# Effective hole mass, band gap and effective electron mass of crystals that contain oxygen

Each row is one of 7 crystals that contain oxygen, with its effective hole mass, band gap and effective electron mass as calculated with AM05 in VASP. One thing to keep in mind is that the structures were relaxed beforehand with a different method, PBEsol.

| crystal | hole mass (mₑ) | band gap (eV) | electron mass (mₑ) |
|---|---|---|---|
| HfTiSiSnO8 (Pmmm) | 2.196 | 1.38 | 0.84 |
| AlBiO3 (R3c) | 1.614 | 2.85 | 0.41 |
| LaYAl2O6 (I-42m) | 1.082 | 3.64 | 0.64 |
| YTlO3 (R32) | 1.952 | 1.17 | 0.27 |
| YAlO3 (R-3c) | 0.934 | 5.06 | 1.06 |
| La2TaNbO8 (P2) | 1.905 | 3.45 | 2.24 |
| TiO2 (C2/m) | 3.735 | 2.77 | 1.98 |

Of all the crystals here, YAlO3 gives the largest band gap, 5.06 eV, and YTlO3 the smallest band gap, 1.17 eV. Broadly, crystals with a larger band gap have a smaller effective hole mass, though not every pair follows this. One exception is TiO2 against YTlO3: TiO2 has the larger band gap (2.77 eV against 1.17 eV), yet its effective hole mass is larger, 3.735 mₑ against 1.952 mₑ. The 3 crystals that contain aluminium have a mean band gap of 3.85 eV, and the rest a mean of 2.19 eV.